The density of states near the Fermi level and Fermi velocity shown here for 7 crystals that contain magnesium were not measured but calculated, with r2SCAN+rVV10 as implemented in VASP. These calculations were performed on structures relaxed in advance with PBE.

```json
[
  {"crystal": "MgRuP2 (R3m)", "DOS within 0.2 eV of the Fermi level (states/eV per atom)": 0.8, "mean Fermi velocity (×10⁵ m/s)": 3.440},
  {"crystal": "Mg3In (Cu3Au type)", "DOS within 0.2 eV of the Fermi level (states/eV per atom)": 0.4, "mean Fermi velocity (×10⁵ m/s)": 10.858},
  {"crystal": "LiMg2Ag (Heusler)", "DOS within 0.2 eV of the Fermi level (states/eV per atom)": 0.3, "mean Fermi velocity (×10⁵ m/s)": 11.017},
  {"crystal": "MgRuSb2 (R3m)", "DOS within 0.2 eV of the Fermi level (states/eV per atom)": 0.7, "mean Fermi velocity (×10⁵ m/s)": 4.130},
  {"crystal": "MgPb (C2/m)", "DOS within 0.2 eV of the Fermi level (states/eV per atom)": 0.4, "mean Fermi velocity (×10⁵ m/s)": 9.702},
  {"crystal": "MgRuAs2 (R3m)", "DOS within 0.2 eV of the Fermi level (states/eV per atom)": 0.9, "mean Fermi velocity (×10⁵ m/s)": 3.360},
  {"crystal": "MgCu2 (I4/mmm)", "DOS within 0.2 eV of the Fermi level (states/eV per atom)": 0.3, "mean Fermi velocity (×10⁵ m/s)": 10.974}
]
```

The Fermi velocity and the density of states near the Fermi level tended to move in opposite directions: where the Fermi velocity was higher, the density of states near the Fermi level was usually lower. Among the crystals in the table, 3 contain ruthenium. Their mean density of states near the Fermi level was 0.8 states/eV per atom, while that of the others was 0.3 states/eV per atom. In the series MgRuP2 0.8 states/eV per atom, MgRuAs2 0.9 states/eV per atom, MgRuSb2 0.7 states/eV per atom, where a single element was replaced by the next one down its group, the density of states near the Fermi level did not change in one direction throughout.